Band gaps in crystals that contain calcium

Here we collect the band gaps of 10 crystals that contain calcium. The values come from calculations with r2SCAN0, run in VASP. Before these calculations, the structures were relaxed with a different method, HSE06. The mean atomic mass is set by the formula of each crystal. The calculations do not affect it.

```
crystal       structure  mean atomic mass (u)  band gap (eV)
CaHF       half-Heusler                  20.0           7.16
BaCaSnO4         Cmc2_1                  51.4           5.39
CaF2           fluorite                  26.0          10.45
Ca4H3F5           P-43m                  21.5           7.38
Ca3Mg5C16          Fmmm                  18.1           4.21
CaC2           P4_2/mnm                  21.4           4.17
Ca5Mg3C16          Fmmm                  19.4           4.21
Ca4H7F            P-43m                  15.5           3.09
CaH2           fluorite                  14.0           2.03
Ca7MgC16           Fmmm                  20.7           4.17
```

In this table, the band gap of CaF2 is the largest, at 10.45 eV. That of CaH2 is the smallest, at 2.03 eV. In most cases, a larger band gap comes with a higher mean atomic mass. CaHF and CaC2 go against this trend. CaHF has the larger band gap of the two, 7.16 eV against 4.17 eV. Yet its mean atomic mass is lower: 20.0 u against 21.4 u. Crystals that contain fluorine number 4. On average their band gap is 7.02 eV, against 4.03 eV for the others.